The table gives change in volume per atom and distance to the site's neighbours for 8 point defects in crystals that contain indium, calculated with MS2 in VASP.

| crystal | crystal structure | defect | change in volume (%) | mean distance to neighbours (Å) |
|---|---|---|---|---|
| AlGa3In2N6 | P3m1 | 16.7% Ge | 12.700 | 2.4693 |
| Ga5InN6 | R3 | S-doped, cell of 24 atoms | 6.529 | 2.3824 |
| In2CS | P3m1 | 25% Sn, +1% biaxial strain in the (0001) plane | 1.476 | 2.2106 |
| InAg6Sn | P4/mmm | Pb-doped, cell of 32 atoms | 1.026 | 2.9916 |
| InBAsP | P3m1 | Sn-doped, cell of 36 atoms | 0.617 | 2.3696 |
| In2O3 | Ia-3 | Cd-doped, cell of 40 atoms | 0.534 | 2.2624 |
| In6Sb5As | P-4m2 | Cd-doped, cell of 24 atoms | -0.539 | 2.7828 |
| InRh | CsCl type | 25% Ni | -1.484 | 2.7501 |

The table shows no clear tendency connecting change in volume per atom with distance to the site's neighbours. The largest distance to the site's neighbours is that of Pb-doped InAg6Sn, at 2.9916 Å, and the smallest is that of In2CS with 25% Sn, at 2.2106 Å.